# The formation energy and density of crystals that contain nickel compared

For this exercise we take 14 crystals that contain nickel and tabulate their formation energy and density, values that were calculated with MACE-MPA-0 using MACE 0.3.16. Unlike the other columns, the mean atomic mass needs no calculation of this kind, since it follows from the formula.

```
crystal,structure,mean atomic mass (u),formation energy (eV/atom),density (g/cm³)
Ta2Ni,I4/mcm,140.20,-0.2266,14.792
NiPtRu2,P4mm,113.98,0.0303,13.813
NiAg11Sn3Sb,Pm,107.70,0.0100,9.401
Ni2Pt,Immm,104.16,-0.0678,13.639
NiCuPdSn,Pmmm,86.84,-0.2344,9.913
Ni3Ru5Si2Ge2,Pm,73.57,-0.3001,9.582
LuNi2Si2,I4/mmm,69.71,-0.8401,7.879
CoNi2Ru,R3m,69.35,0.2186,9.690
Co2Ni2Cu,Immm,59.76,0.0309,8.906
MnCoNi6,C2/m,58.25,-0.0374,8.629
NiIrRuSi6,Imm2,57.83,-0.4022,6.486
MnFeCoNi2,Pc,57.42,0.0038,8.369
Fe7Co5Ni2,Cmmm,57.35,-0.0227,8.150
TiNi,CsCl type,53.28,-0.3523,6.446
```

Of all the crystals in the table, Ta2Ni has the highest density, 14.792 g/cm³, and TiNi the lowest, 6.446 g/cm³. If we order the crystals by mean atomic mass, the density mostly increases along the list, so a higher mean atomic mass tends to come with a higher density. A case that runs against it is LuNi2Si2, whose mean atomic mass of 69.71 u exceeds the 58.25 u of MnCoNi6, while its density of 7.879 g/cm³ is lower than the value for MnCoNi6, 8.629 g/cm³. Comparing the volumes per atom settles the question. For LuNi2Si2 it is 14.69 Å³, for MnCoNi6 it is 11.21 Å³. Density is the mean atomic mass divided by this volume, so although the atoms of LuNi2Si2 are heavier, the greater room they occupy makes LuNi2Si2 the less dense of the two. A second exception appears when NiAg11Sn3Sb is compared with NiCuPdSn. NiAg11Sn3Sb has the higher mean atomic mass (107.70 u against 86.84 u), yet its density of 9.401 g/cm³ is lower than the 9.913 g/cm³ found for NiCuPdSn. One might expect NiAg11Sn3Sb, with its heavier atoms, to be the denser crystal. Its atoms, however, occupy more space, with a volume per atom of 19.02 Å³ compared with 14.55 Å³ for NiCuPdSn. Density is the mean atomic mass divided by the volume per atom, and here the larger volume wins, so NiAg11Sn3Sb is the less dense.